The table below lists the formation energy, mean nearest-neighbour distance, effective electron mass and minimum direct gap of 6 crystals that contain niobium, all calculated with PBE in Quantum ESPRESSO 7.5.

| crystal | structure | formation energy (eV/atom) | mean nearest-neighbour distance (Å) | electron mass (mₑ) | minimum direct gap (eV) |
|---|---|---|---|---|---|
| NbPb2BiO6 | Pmm2 | -1.65 | 2.093 | 0.58 | 1.94 |
| LaNbPb2O6 | C2/m | -2.24 | 2.144 | 0.37 | 2.08 |
| Li2NbPO6 | R3 | -2.25 | 1.821 | 1.64 | 3.29 |
| NaNbO3 | R3c | -2.50 | 2.001 | 1.04 | 2.87 |
| TaNb2VO10 | P1 | -2.59 | 1.815 | 1.51 | 1.64 |
| NbAlO4 | I4_1/a | -2.73 | 1.833 | 1.83 | 3.06 |

Of the crystals listed, NbPb2BiO6 has the highest formation energy, -1.65 eV/atom, and NbAlO4 the lowest, -2.73 eV/atom. There is a general tendency in the table for the formation energy to be lower when the effective electron mass is larger. The trend does not hold for NbPb2BiO6 and LaNbPb2O6. With 0.58 mₑ, NbPb2BiO6 has the larger effective electron mass (against 0.37 mₑ for LaNbPb2O6), but its formation energy is higher: -1.65 eV/atom against -2.24 eV/atom.

Calculations of this kind cannot tell us whether all of these crystals can actually be made, and some of them exist only on paper.